## Calculated formation energies for crystals that contain tin

Calculations with PBE in VASP gave the formation energies of 12 crystals that contain tin shown in the table. Mean atomic mass is derived from the formula, not from the calculations.

```
crystal,structure,formation energy (eV/atom),mean atomic mass (u)
Cu4SnSb10,R3m,0.16,106.0
CrAl9Si5Sn3,P-62m,0.12,44.0
Zn2SnSbP,P4mm,0.11,80.4
Ni2AuSn,F-43m,0.03,108.3
In3CuAg3Sn,Pmm2,0.02,106.3
LuCo4Sn2,P4_2/mnm,-0.07,92.6
CuAu3Sn4,P2/m,-0.14,141.2
MnSn3Te4,Pm-3m,-0.18,115.2
PrNi5Sn,P6_3/mmc,-0.32,79.0
SnPb2S3,P2_1/m,-0.49,104.9
GeSnO4,Immm,-1.58,42.6
BaSr2MgSn2O8,P-3m1,-2.22,50.2
```

The largest value of formation energy belongs to Cu4SnSb10 (0.16 eV/atom), the smallest to BaSr2MgSn2O8 (-2.22 eV/atom). Across the listed crystals, mean atomic mass and formation energy vary without a clear connection.

Whether each crystal can be synthesised is not determined by calculations of this kind, and some of them are hypothetical.